# Minimum direct gap and ionisation energy of films that contain sulfur

I ran PBE+D3(BJ) calculations in SIESTA 5.4.2 for 7 films that contain sulfur and collected their minimum direct gap and ionisation energy in the table below. I did not relax the structures in this step. They had been relaxed with PBEsol beforehand.

| crystal | crystal structure | film | minimum direct gap (eV) | ionisation energy (eV) |
|---|---|---|---|---|
| ZnGa2S4(101) | I-42m | 9.3 Å | 2.25 | 6.077 |
| Mg3TeSeS(100) | Imm2 | 6.4 Å | 2.24 | 5.321 |
| Be2CdHgS4(11-20) | P3m1 | 3.7 Å | 2.71 | 5.977 |
| BaSeS3(001) | P2_1/m | 6.8 Å | 1.30 | 4.702 |
| MgZnSeS(11-20) | R3m | 10.0 Å | 2.59 | 5.885 |
| La2S2O(010) | Pnma | 6.1 Å | 2.03 | 4.673 |
| MgZn3S4(100) | Pmn2_1 | 9.6 Å | 3.14 | 6.014 |

I find the highest ionisation energy for ZnGa2S4(101), 6.077 eV, and the lowest ionisation energy for La2S2O(010), 4.673 eV. Crystals with a larger minimum direct gap tend to have a higher ionisation energy as well, though not in every case. I find that Be2CdHgS4(11-20) and ZnGa2S4(101) break the tendency. Be2CdHgS4(11-20) has the larger minimum direct gap (2.71 eV to 2.25 eV), while its ionisation energy, 5.977 eV, is lower than that of ZnGa2S4(101), 6.077 eV.